**Calculated values of minimum direct gaps across crystals with the wurtzite structure**

Using B3PW91 as implemented in PySCF 2.15.1, we computed the minimum direct gaps of 10 crystals with the wurtzite structure. The table below summarizes these values. The crystal structures used here had been relaxed beforehand with a different method, PBEsol. Unlike the other columns, the mean atomic mass comes from the formula rather than from the calculations.

| crystal | minimum direct gap (eV) | mean atomic mass (u) |
|---|---|---|
| LiCl | 7.730 | 21.2 |
| LiBr | 6.599 | 43.4 |
| AlN | 6.055 | 20.5 |
| AlP | 3.739 | 29.0 |
| AgCl | 2.594 | 71.7 |
| ZnTe | 2.479 | 96.5 |
| CuCl | 2.104 | 49.5 |
| CdTe | 1.829 | 120.0 |
| CdSe | 1.793 | 95.7 |
| SiSn | 1.217 | 73.4 |

The largest minimum direct gap in the table belongs to LiCl (7.730 eV), and the smallest belongs to SiSn (1.217 eV). Crystals with a higher mean atomic mass tend to have a smaller minimum direct gap. Compare ZnTe with SiSn. The mean atomic mass is higher for ZnTe (96.5 u against 73.4 u), but the minimum direct gap of ZnTe is larger (2.479 eV against 1.217 eV).